Table of work function and density of states near the Fermi level for films with (010) faces

This table holds 17 films with (010) faces. Each row gives the work function and density of states near the Fermi level, calculated with LDA in SIESTA. The crystal structures come from an earlier relaxation with PBEsol.

\begin{tabular}{lrrrr}
\hline
crystal & crystal structure & film & work function (eV) & DOS within 0.2 eV of the Fermi level (states/eV per atom) \\
\hline
Li2VMoO4(010) & C2/m & 4.1 Å & 3.237 & 0.34 \\
TiCoMo(010) & Ima2 & 5.8 Å & 3.376 & 1.54 \\
ScVSi2(010) & Pmc2\_1 & 5.0 Å & 3.617 & 1.32 \\
Ti9Se2(010) & Pbam & 15.3 Å & 3.643 & 1.28 \\
HfTiSiGe(010) & Pm & 16.5 Å & 3.831 & 0.46 \\
TiSi(010) & Pnma & 3.6 Å & 4.245 & 0.90 \\
Al3Ir(010) & C2/m & 7.3 Å & 4.333 & 0.43 \\
Al2SbAs(010) & Cm & 10.6 Å & 4.402 & 0.45 \\
Pd2SiGe(010) & Pmc2\_1 & 18.5 Å & 4.481 & 0.36 \\
Ta3CN2(010) & Amm2 & 13.7 Å & 4.483 & 0.38 \\
Ni2SiGe(010) & P2\_1/m & 5.1 Å & 4.578 & 0.50 \\
MnCoP(010) & Pnma & 3.4 Å & 4.585 & 0.86 \\
Ga(010) & Cmce & 11.5 Å & 4.620 & 0.56 \\
TiPdSi2(010) & Pmc2\_1 & 14.3 Å & 4.741 & 0.60 \\
Co2SbAs(010) & Cm & 16.4 Å & 5.005 & 0.76 \\
CoNiRu(010) & Imm2 & 7.1 Å & 5.120 & 1.77 \\
AgAuPt2(010) & C2/m & 4.2 Å & 5.193 & 1.22 \\
\hline
\end{tabular}

The density of states near the Fermi level neither rises nor falls in any clear way with the work function here. The work function of AgAuPt2(010) is 5.193 eV. This is the largest value here. The smallest value belongs to Li2VMoO4(010), at 3.237 eV.